Here you find 15 films that contain zinc. For each of them, the work function and density of states near the Fermi level were calculated with PBEsol in GPAW 26.7.0, and the table shows the results.

```
crystal              crystal structure                     film  work function (eV)  DOS within 0.2 eV of the Fermi level (states/eV per atom)
Sr5Zn2Al3Ge5(11-20)                  –  11 Å, Zn at the surface                 3.3                                                        0.4
Mg9Zn6Sn5(0001)                      –  13 Å, Zn at the surface                 4.3                                                        0.4
CaZnAg(001)                       C2/m                   10.6 Å                 3.0                                                        0.6
MgZn2(001)                        C2/c                    4.8 Å                 3.9                                                        0.4
ZnGaNi2(110)                         –   8 Å, Ga at the surface                 4.8                                                        0.5
Zn2Al2Sn(010)                        –  14 Å, Sn at the surface                 4.0                                                        0.3
Ti2ZnAg(110)                    P4/mmm                    6.0 Å                 4.2                                                        1.3
Zr2ZnAl2Ni(010)                   C2/m                    5.7 Å                 4.2                                                        0.8
ZnCuTe2(11-20)                    P3m1                    4.1 Å                 5.3                                                        0.5
ZrTiZn(001)                          –  11 Å, Zr at the surface                 4.3                                                        0.9
ZnBeHg2(001)                      P2_1                   12.6 Å                 4.5                                                        0.3
Zr4Zn2PdPt(110)                      –  10 Å, Pt at the surface                 4.4                                                        1.2
ZnAl4Ni(100)                      I422                    6.0 Å                 4.4                                                        0.4
Zn3Ga3AgAu2(10-10)                   –  12 Å, Ag at the surface                 4.6                                                        0.3
ZnAl4Cu(100)                      I422                    9.1 Å                 4.3                                                        0.4
```

With 5.3 eV, the work function of ZnCuTe2(11-20) is the largest in this table. The work function of CaZnAg(001), 3.0 eV, is the smallest. If you sort the crystals by work function, the density of states near the Fermi level column shows no clear pattern.